We calculated the maximum shift of a host atom and outward shift of the neighbours of 17 point defects in crystals that contain barium with PBE, using VASP. The results are collected in the table.

| crystal | crystal structure | defect | max. shift of a host atom (Å) | mean outward shift of neighbours (Å) |
|---|---|---|---|---|
| BaSrH4 | P4/mmm | Sr-on-Ba antisite, cell of 24 atoms | 0.09 | -0.088 |
| BaTiO3 | R3m | Ba vacancy, cell of 34 atoms | 0.10 | 0.038 |
| Ba2MgReO6 | Fm-3m | Ba vacancy, cell of 29 atoms | 0.11 | 0.038 |
| Ba2ZrTiO6 | Fm-3m | Ti vacancy, cell of 39 atoms | 0.13 | 0.133 |
| BaCaNb2O6 | Amm2 | O vacancy (6-fold site), cell of 29 atoms | 0.13 | -0.001 |
| Ba2SrTi3O9 | Pmm2 | Ba vacancy, cell of 29 atoms | 0.13 | 0.030 |
| Ba2TiO4 | I4/mmm | Ba vacancy, cell of 34 atoms | 0.17 | 0.104 |
| Ba3Ti2TaO9 | P4/mmm | Ba vacancy (site 1 of 2), cell of 29 atoms | 0.19 | 0.037 |
| BaSrSb4O12 | P2/m | O vacancy (site 3 of 4), cell of 35 atoms | 0.22 | -0.017 |
| Ba2ZnHgO4 | P4/mmm | O vacancy (6-fold site), +2% biaxial strain in the (001) plane, cell of 31 atoms | 0.26 | 0.096 |
| Ba2NiMoO6 | Fm-3m | O vacancy, cell of 29 atoms | 0.27 | 0.099 |
| Ba2TiNbO6 | P4/mmm | Ti vacancy, cell of 39 atoms | 0.30 | 0.235 |
| BaPbSO6 | F-43m | S vacancy, cell of 35 atoms | 0.55 | 0.547 |
| Ba2ZrNbO6 | Fm-3m | Zr-on-Ba antisite, cell of 30 atoms | 0.55 | -0.035 |
| BaSn2PbO6 | Amm2 | Sn vacancy, cell of 29 atoms | 0.86 | 0.170 |
| BaCaTi2O6 | Amm2 | Ti vacancy, cell of 29 atoms | 1.51 | -0.130 |
| Ba2TaFeO6 | P4/mmm | O vacancy (next to 2 Ta), cell of 29 atoms | 2.56 | 0.000 |

The outward shift of the neighbours did not follow the maximum shift of a host atom in any clear way here.